Results for crystals of space group P4/mmm that contain molybdenum: Fermi velocity and density of states near the Fermi level

This table lists the Fermi velocity and density of states near the Fermi level of 9 crystals of space group P4/mmm that contain molybdenum, calculated with WC in FLEUR. The crystal structures were relaxed with PBEsol before these calculations. The mean atomic mass isn't a calculated result. It follows directly from the formula.

| crystal | mean atomic mass (u) | mean Fermi velocity (×10⁵ m/s) | DOS within 0.2 eV of the Fermi level (states/eV per atom) |
|---|---|---|---|
| PtMo | 146 | 4.372 | 0.93 |
| NbMo3 | 95 | 7.183 | 0.52 |
| CuMo | 80 | 5.778 | 0.69 |
| Ti2RuMo | 73 | 5.252 | 0.74 |
| Ti2CoMo | 63 | 2.784 | 0.98 |
| Ti2NiMo | 63 | 2.932 | 0.91 |
| V3Mo | 62 | 3.799 | 1.43 |
| TiMoN2 | 43 | 5.589 | 0.57 |
| TiMoCN | 42 | 6.146 | 0.51 |

At 7.183 ×10⁵ m/s, the Fermi velocity of NbMo3 is the highest Fermi velocity here. The lowest Fermi velocity is that of Ti2CoMo, at 2.784 ×10⁵ m/s. In most cases, the crystals with a higher density of states near the Fermi level show a lower Fermi velocity. PtMo doesn't follow this tendency: its density of states near the Fermi level is higher than that of Ti2NiMo (0.93 states/eV per atom against 0.91 states/eV per atom), yet its Fermi velocity is higher (4.372 ×10⁵ m/s against 2.932 ×10⁵ m/s).